GPAW was used with HSE06@PBE to calculate the minimum direct gaps of 10 crystals that contain lithium. The table gives the results. The structures used here come from an earlier relaxation with PBE. Unlike the other columns, the mean atomic mass is fixed by the formula. It was not calculated.

```
crystal	structure	mean atomic mass (u)	minimum direct gap (eV)
LiHF2	R-3m	11	10.33
NaLi7O4	P-43m	11	6.05
LiBr	NiAs type	43	6.01
LiTaNbAgO6	C2	48	4.67
Li2AgBr3	C2/m	60	4.14
Li8S3O	Pm-3m	14	4.06
LiMgP	P4/nmm	21	2.44
LiZnN	half-Heusler	29	1.69
LiInF2	P4/mmm	40	1.44
NaLiSi2	C2/c	22	1.34
```

Here the minimum direct gap does not follow the mean atomic mass in any clear pattern.